**Table of band gap, effective hole mass and effective electron mass for crystals that contain zirconium**

This page collects calculated band gap, effective hole mass and effective electron mass for 8 crystals that contain zirconium. The calculations were carried out in VASP 6.6.1 at the r2SCAN+D3(BJ) level.

| crystal | structure | band gap (eV) | hole mass (mₑ) | electron mass (mₑ) |
|---|---|---|---|---|
| ZrHfTiS6 | R3 | 0.8 | 0.7 | 0.699 |
| ZrPtSn2Se8 | P2/m | 0.5 | 0.5 | 0.477 |
| ZrSn2SeS5 | P3m1 | 1.0 | 0.6 | 0.640 |
| ZrSn3S8 | P-3m1 | 0.9 | 0.6 | 0.567 |
| ZrMo2O8 | C2/m | 3.3 | 2.2 | 1.006 |
| Zr3Se4S2 | P-3m1 | 0.6 | 0.3 | 0.538 |
| ZrHfSn2S8 | Pm | 1.3 | 0.8 | 0.764 |
| ZrPtS4 | P2/m | 0.9 | 0.6 | 0.450 |

When the crystals are compared by band gap, those with the larger values are mostly found to have a larger effective hole mass too. An exception is found for ZrSn2SeS5 and ZrHfTiS6: the band gap of ZrSn2SeS5 is larger (1.0 eV against 0.8 eV), yet its effective hole mass is smaller (0.6 mₑ against 0.7 mₑ). Calculations of this kind do not show whether all of these crystals can be made. Some of them exist only on paper.